Calculations with PBE, run in VASP 6.6.1, provide the band gap, surface energy and ionisation energy of the 11 films with (110) faces that contain hydrogen in the table below.

| crystal | crystal structure | film | band gap (eV) | surface energy (J/m²) | ionisation energy (eV) |
|---|---|---|---|---|---|
| AlHO2(110) | Pnma | 4.1 Å | 3.93 | 1.1 | 6.58 |
| LaH3(110) | Fm-3m | 9.8 Å | 0.74 | 0.8 | 2.46 |
| LiH(110) | rock salt | 5.7 Å | 3.36 | 0.7 | 4.51 |
| LiCuH2(110) | I-42d | 9.0 Å | 1.65 | 0.6 | 4.22 |
| CaHF(110) | half-Heusler | 9.7 Å | 3.83 | 0.5 | 4.82 |
| SrH2(110) | fluorite | 10.4 Å | 1.45 | 0.5 | 3.25 |
| NaH(110) | rock salt | 3.4 Å | 2.86 | 0.4 | 4.28 |
| Rb2KScH6(110) | Fm-3m | 13.0 Å | 2.72 | 0.3 | 4.63 |
| Na4H3F(110) | P4/mmm | 9.6 Å | 3.44 | 0.2 | 4.32 |
| KBH4(110) | F-43m | 4.7 Å | 5.44 | 0.2 | 6.73 |
| CsH(110) | CsCl type | 10.9 Å | 2.05 | 0.1 | 2.85 |

- Crystals with a larger band gap mostly have a higher ionisation energy as well.
- Na4H3F(110) runs against this tendency: its band gap is larger than that of Rb2KScH6(110) (3.44 eV against 2.72 eV), yet its ionisation energy is lower (4.32 eV against 4.63 eV).
- The smallest band gap belongs to LaH3(110) (0.74 eV), the largest band gap to KBH4(110) (5.44 eV).